For each of 8 point defects in crystals that contain tantalum, maximum shift of a host atom, defect formation energy and outward shift of the neighbours are given. These were obtained with PET-OMat-S, run in UPET 0.3.1.

```
crystal    crystal structure                                      defect  max. shift of a host atom (Å)  defect formation energy (eV)  mean outward shift of neighbours (Å)
TaNbVC3                 C2/m         Nb-on-Ta antisite, cell of 24 atoms                           0.02                          0.27                                  0.02
TiTaAl6               P4/mmm         Al-on-Ta antisite, cell of 32 atoms                           0.05                          1.81                                  0.03
TaAlCu2               P4/mmm         Al-on-Cu antisite, cell of 32 atoms                           0.09                          0.19                                  0.02
TaN                    P-62m  Ta vacancy (6-fold site), cell of 35 atoms                           0.11                          3.01                                  0.07
TaSi3C4                 P3m1  Si vacancy (site 2 of 3), cell of 31 atoms                           0.25                          5.36                                  0.22
TaSiC2                P6_3mc                Si vacancy, cell of 31 atoms                           0.28                          3.97                                  0.24
TaNbCo4                F-43m                Ta vacancy, cell of 23 atoms                           0.32                          2.38                                 -0.05
Na2TaNbO6                R-3                Nb vacancy, cell of 39 atoms                           0.46                         16.58                                  0.03
```

A higher defect formation energy mostly goes with a larger maximum shift of a host atom here. Against this trend, the maximum shift of a host atom of the Si vacancy in TaSi3C4 (0.25 Å) is smaller than that of the Ta vacancy in TaNbCo4 (0.32 Å), even though the defect formation energy of the Si vacancy in TaSi3C4 (5.36 eV) is higher than that of the Ta vacancy in TaNbCo4 (2.38 eV). Neutral defects are considered. Energies are given for atoms exchanged with the pure elements.